# Minimum direct gap, density and effective electron mass for crystals that contain gallium

For 6 crystals that contain gallium, the minimum direct gap, density and effective electron mass were calculated in GPAW at the PBEsol level and are listed in the table.

| crystal | structure | minimum direct gap (eV) | density (g/cm³) | electron mass (mₑ) |
|---|---|---|---|---|
| AlGa4Sb5 | I-4 | 0.4 | 5.3 | 0.022 |
| AlGa6As5P2 | Cm | 0.9 | 4.7 | 0.058 |
| Al3Ga3Sb4As2 | Cm | 0.4 | 4.8 | 0.116 |
| LiGa2CuSe4 | I-4 | 0.9 | 4.9 | 0.118 |
| Ga2HgS4 | Ama2 | 0.6 | 4.9 | 0.197 |
| K3GaF6 | Fm-3m | 5.9 | 3.0 | 0.556 |

There is a general tendency for the density to be lower in crystals where the minimum direct gap is larger. Compare LiGa2CuSe4 and Al3Ga3Sb4As2: the minimum direct gap of LiGa2CuSe4 is larger (0.9 eV against 0.4 eV), while its density of 4.9 g/cm³ is higher than the 4.8 g/cm³ of Al3Ga3Sb4As2. The 3 crystals that contain aluminium have a mean density of 4.9 g/cm³, the others one of 4.3 g/cm³. The highest density in the table belongs to AlGa4Sb5 (5.3 g/cm³), the lowest to K3GaF6 (3.0 g/cm³).